The lattice parameter a, elastic constant C13 and elastic constant C33 shown for these 6 crystals of space group P4/nmm come from PBEsol calculations run in SIESTA 5.4.2.

| crystal | a (Å) | C13 (GPa) | C33 (GPa) |
|---|---|---|---|
| KNaTe | 4.9790 | 13.19 | 29.43 |
| WS3 | 6.3226 | 15.99 | 25.91 |
| WSe3 | 6.7027 | 18.34 | 23.62 |
| BaMgSi | 4.6014 | 23.81 | 58.84 |
| SrMgSi | 4.4967 | 28.42 | 73.21 |
| MoO3 | 5.2828 | 67.11 | 127.91 |

The elastic constant C33 ranges from 23.62 GPa for WSe3 to 127.91 GPa for MoO3. A higher elastic constant C33 mostly goes with a higher elastic constant C13. One exception is KNaTe. It has a higher elastic constant C33 than WSe3, 29.43 GPa against 23.62 GPa, but a lower elastic constant C13, 13.19 GPa against 18.34 GPa.